Unnamed-code calculations at the PBEsol level were carried out for 10 point defects in crystals that contain barium, and the resulting distance to the site's neighbours, density of states near the Fermi level and change in volume per atom are tabulated below.

```
crystal    crystal structure                      defect  mean distance to neighbours (Å)  DOS within 0.4 eV of the Fermi level (states/eV per atom)  change in volume (%)
BaCo2Ge2              I4/mmm                      10% Zn                           2.4243                                                      0.681                 1.416
Ba2Ag2BiP              P-6m2                    5.56% Cs                           3.6222                                                      0.100                 0.967
Ba2MgGa7               P-4m2  Sn-doped, cell of 40 atoms                           2.7610                                                      0.290                 0.576
Ba2SrSi6                 P-1  Rb-doped, cell of 36 atoms                           3.6687                                                      0.324                 0.568
BaCu6As2              P4/mmm                    12.5% Ge                           2.4381                                                      0.318                 0.079
Ba3Al3Ga2           P6_3/mmc   K-doped, cell of 32 atoms                           3.5224                                                      0.482                 0.001
BaIn9Ir2              P6/mmm  Ru-doped, cell of 24 atoms                           2.7609                                                      0.247                -0.304
Ba5Sn3                I4/mcm  Ga-doped, cell of 32 atoms                           3.6186                                                      0.727                -0.339
Ba6NO3F2                C2/m  La-doped, cell of 36 atoms                           2.5529                                                      0.227                -1.452
BaSi2              CdI2 type                    16.7% Ta                           2.7288                                                      0.479                -3.369
```

Among the crystals listed, Ga-doped Ba5Sn3 has the highest density of states near the Fermi level, at 0.727 states/eV per atom, and Ba2Ag2BiP with 5.56% Cs the lowest, at 0.100 states/eV per atom. For these crystals, the change in volume per atom cannot be judged from the density of states near the Fermi level, as no clear trend is seen. The density of states near the Fermi level of K-doped Ba3Al3Ga2 (0.482 states/eV per atom) is nearly the same as that of BaSi2 with 16.7% Ta (0.479 states/eV per atom), but the change in volume per atom differs clearly: 0.001 % against -3.369 %.